**Mean nearest-neighbour distance and effective electron mass of crystals that contain carbon**

The following table contains calculated mean nearest-neighbour distance and effective electron mass for 9 crystals that contain carbon. The calculations used PBEsol as implemented in VASP 6.6.1. The mean atomic mass is determined by the formula and requires no calculation.

| crystal | mean nearest-neighbour distance (Å) | mean atomic mass (u) | electron mass (mₑ) |
|---|---|---|---|
| HfC (R3m) | 2.15 | 95.3 | 0.42 |
| LaCO (C2/m) | 2.01 | 55.6 | 1.47 |
| Ge5PbC6 (P3m1) | 1.99 | 53.5 | 0.40 |
| Si5GeSn3C9 (P31m) | 1.92 | 37.6 | 0.31 |
| HfTiSi4C6 (P3m1) | 1.92 | 34.2 | 0.84 |
| LiAgCO3 (P2_1) | 1.54 | 29.1 | 0.96 |
| CdHg2C3N6 (C2/m) | 1.53 | 52.8 | 0.63 |
| SiC2N4 (I-42d) | 1.52 | 15.4 | 0.51 |
| Cd2HgC3N6 (C2/m) | 1.52 | 45.5 | 0.79 |

Ge5PbC6 and CdHg2C3N6 differ little in mean atomic mass, 53.5 u compared with 52.8 u, but considerably in mean nearest-neighbour distance, 1.99 Å compared with 1.53 Å. Where the mean atomic mass is higher, the mean nearest-neighbour distance is mostly larger too. Although CdHg2C3N6 has a higher mean atomic mass than HfTiSi4C6 (52.8 u and 34.2 u), its mean nearest-neighbour distance of 1.53 Å is smaller than the 1.92 Å of HfTiSi4C6. Another exception concerns Cd2HgC3N6 and LiAgCO3. The mean atomic mass of Cd2HgC3N6, 45.5 u, is higher than that of LiAgCO3, 29.1 u, yet the mean nearest-neighbour distance of Cd2HgC3N6, 1.52 Å, is smaller than that of LiAgCO3, 1.54 Å. Calculations of this kind do not establish whether all of these crystals can be synthesized, and some of them exist only hypothetically.